### Calculated values of mean nearest-neighbour distance, Young's modulus and Debye temperature for crystals that contain copper

Calculations with PET-OMat-S, performed in UPET, yield the mean nearest-neighbour distance, Young's modulus and Debye temperature of the 10 crystals that contain copper listed below.

| crystal | mean nearest-neighbour distance (Å) | Young's modulus (GPa) | elastic Debye temperature (K) |
|---|---|---|---|
| Al2NiCu (R3m) | 2.4916 | 119 | 402.38 |
| NiCuRh (P3m1) | 2.5374 | 217 | 413.95 |
| Cu3TeSe (P4mm) | 2.5134 | 65 | 232.82 |
| CuPSe (Pnma) | 2.2477 | 73 | 293.45 |
| Co6Cu (P-3m1) | 2.4547 | 213 | 453.29 |
| Co2CuAg3Sn2 (Amm2) | 2.6765 | 57 | 196.27 |
| FeCuBC (Amm2) | 1.8560 | 161 | 481.79 |
| CaCuBi (half-Heusler) | 2.9027 | 69 | 225.12 |
| CuAu3 (Cu3Au type) | 2.8562 | 67 | 158.60 |
| MgCdCuO3 (Cmcm) | 2.0276 | 95 | 364.94 |

With respect to the mean nearest-neighbour distance, the extremes are CaCuBi at 2.9027 Å and FeCuBC at 1.8560 Å. The Debye temperature and the mean nearest-neighbour distance tend to move in opposite directions across the table. Of NiCuRh and CuPSe, it is NiCuRh that has the higher Debye temperature (413.95 K, against 293.45 K for CuPSe). Its mean nearest-neighbour distance, however, is larger: 2.5374 Å against 2.2477 Å.